I run SevenNet-0+D3(BJ) calculations in SevenNet 0.13.0 for 15 crystals of space group C222, and the table shows the resulting lattice parameter a and density. The mean atomic mass is taken from the formula, not from the calculations.

\begin{tabular}{lrrr}
\hline
crystal & a (Å) & mean atomic mass (u) & density (g/cm³) \\
\hline
Ti2SnO6 & 5.7902 & 34.5 & 2.72 \\
HfSn3O8 & 5.6701 & 55.2 & 6.54 \\
Ti2SiO6 & 5.6280 & 24.4 & 2.28 \\
Zr2HfTiO8 & 5.6061 & 44.7 & 5.40 \\
ZrHfTi2O8 & 5.5351 & 41.1 & 5.26 \\
Ge2SnO6 & 5.5015 & 40.0 & 3.62 \\
ZrHfGe2O8 & 5.4898 & 45.2 & 5.94 \\
MgZn2S3 & 5.4628 & 41.9 & 3.40 \\
ZrHfSi2O8 & 5.3174 & 37.8 & 5.40 \\
Si2SnO6 & 5.2131 & 30.1 & 3.07 \\
ZrSi2O6 & 5.1876 & 27.0 & 2.57 \\
TiSi2O6 & 5.1475 & 22.2 & 2.33 \\
Si2GeO6 & 5.1431 & 25.0 & 2.82 \\
Si2CO6 & 4.9217 & 18.2 & 2.58 \\
SiC2O6 & 4.4242 & 16.5 & 2.74 \\
\hline
\end{tabular}

- Ti2SnO6 has the largest lattice parameter a in the table, 5.7902 Å, and SiC2O6 the smallest, 4.4242 Å.
- I see a tendency for the mean atomic mass to be higher in crystals whose lattice parameter a is larger.
- Ti2SnO6 and ZrHfGe2O8 go against this: Ti2SnO6 has the larger lattice parameter a (5.7902 Å against 5.4898 Å), yet its mean atomic mass is lower, 34.5 u against 45.2 u.
- Averaged over the crystals that contain silicon, 8 in all, the lattice parameter a is 5.1228 Å. For the rest it is 5.5794 Å.